**Crystals that contain oxygen: calculated volume per atom, density of states near the Fermi level and formation energy**

Calculated values of the volume per atom, density of states near the Fermi level and formation energy are reported here for 8 crystals that contain oxygen. All calculations were carried out in SIESTA 5.4.2 at the PBE level.

| crystal | volume per atom (Å³) | DOS within 0.2 eV of the Fermi level (states/eV per atom) | formation energy (eV/atom) |
|---|---|---|---|
| MnO2 (rutile) | 9.41 | 0.2 | -1.7283 |
| SrNbO3 (cubic perovskite) | 13.45 | 0.2 | -2.9613 |
| Sr2ZrRuO6 (C2/m) | 13.35 | 0.3 | -2.6422 |
| TiGaO3 (cubic perovskite) | 11.66 | 0.4 | -2.0052 |
| Hf6CO (P312) | 17.89 | 0.4 | -0.9358 |
| VCoO4 (Cmmm) | 9.34 | 0.5 | -1.7632 |
| RhO2 (rutile) | 10.66 | 0.7 | -0.8370 |
| RuO2 (I4_1/amd) | 12.30 | 0.7 | -0.8729 |

The highest formation energy in the table is found for RhO2 (-0.8370 eV/atom), the lowest for SrNbO3 (-2.9613 eV/atom). Crystals with a higher density of states near the Fermi level tend to have a higher formation energy as well. An exception is found in TiGaO3 and MnO2: the density of states near the Fermi level of TiGaO3 is higher (0.4 states/eV per atom against 0.2 states/eV per atom), yet its formation energy is lower (-2.0052 eV/atom against -1.7283 eV/atom).

Slightly larger volumes than measured, and hence slightly too low densities, are usually obtained with PBE.